Here we look at 9 films that contain calcium. Their ionisation energy, electron affinity and band gap, given in the table, come from calculations with PBE carried out in CP2K. The calculations were done on structures relaxed beforehand with a separate method, PBEsol.

```
crystal            crystal structure                    film  ionisation energy (eV)  electron affinity (eV)  band gap (eV)
Sr2Ca2SiGe(100)               Pmn2_1                   9.8 Å                     2.8                    2.57          0.255
SrCa3O4(11-20)                  R-3m                   5.2 Å                     3.1                    1.70          1.374
SrCaAl4Si4(11-20)                  –  8 Å, Sr at the surface                     3.6                    3.24          0.355
SrCaPBr(110)                  P4/mmm                   6.1 Å                     3.6                    2.35          1.248
CaH2(010)                       Pnma                   5.3 Å                     4.3                    1.02          3.325
Ca2SnO4(010)                    Pbam                   4.8 Å                     4.7                    2.24          2.470
CaMgTe2(11-20)                  P3m1                   4.7 Å                     4.9                    2.67          2.225
CaC2(010)                       C2/c                   8.2 Å                     5.3                    3.29          2.053
CaSc2ZrO6(010)                P2_1/c                   7.7 Å                     6.2                    2.54          3.693
```

The band gap ranges from 0.255 eV for Sr2Ca2SiGe(100) up to 3.693 eV for CaSc2ZrO6(010). Broadly speaking, the crystals with a larger band gap are also those with a higher ionisation energy, though the link is a tendency rather than a rule.

One exception is CaH2(010) compared with CaC2(010). Its band gap of 3.325 eV exceeds the 2.053 eV of CaC2(010), while its ionisation energy of 4.3 eV is lower than the 5.3 eV of CaC2(010). The 4 crystals that contain strontium have a mean band gap of 0.808 eV, while the others average 2.753 eV.